# Density of states near the Fermi level, product of resistivity and mean free path, Debye temperature and bulk modulus for a set of crystals that contain palladium

The table below lists the density of states near the Fermi level, product of resistivity and mean free path, Debye temperature and bulk modulus of 11 crystals that contain palladium, calculated with PBEsol in the unnamed code.

| crystal | structure | DOS within 0.2 eV of the Fermi level (states/eV per atom) | resistivity × mean free path (×10⁻¹⁶ Ω m²) | elastic Debye temperature (K) | bulk modulus (GPa) |
|---|---|---|---|---|---|
| CaPd | CsCl type | 0.39 | 16.5 | 230.5 | 62.9 |
| PdSiGe | I-4m2 | 0.52 | 8.1 | 163.5 | 112.8 |
| InAu2Pd | P3m1 | 0.36 | 11.1 | 169.2 | 135.5 |
| InPd | CsCl type | 0.35 | 8.8 | 230.9 | 136.8 |
| YPd2Si2 | I4/mmm | 0.50 | 11.0 | 374.3 | 144.6 |
| InAu2Pd | I-4m2 | 0.39 | 9.4 | 178.2 | 155.1 |
| Pd4SiGe | P4/mmm | 0.31 | 11.1 | 304.2 | 169.4 |
| NiPdSi2 | Pmm2 | 0.28 | 12.9 | 370.3 | 178.8 |
| PdRuGe | half-Heusler | 0.78 | 7.4 | 313.8 | 193.7 |
| CuPd3 | I4/mmm | 1.28 | 7.4 | 310.9 | 194.5 |
| HfPdRuSi2 | I-4m2 | 0.40 | 12.7 | 406.7 | 200.9 |

Where a crystal has a higher Debye temperature than another, its bulk modulus is in most cases higher as well. Exceptions exist, such as YPd2Si2 compared with CuPd3. The Debye temperature of YPd2Si2 (374.3 K) is higher than that of CuPd3 (310.9 K), but its bulk modulus (144.6 GPa) is lower than 194.5 GPa. Although the Debye temperature is nearly equal for CaPd (230.5 K) and InPd (230.9 K), their bulk modulus differs clearly: 62.9 GPa against 136.8 GPa. A mean Debye temperature of 192.8 K is obtained for the 3 crystals that contain indium, compared with 309.3 K for the others.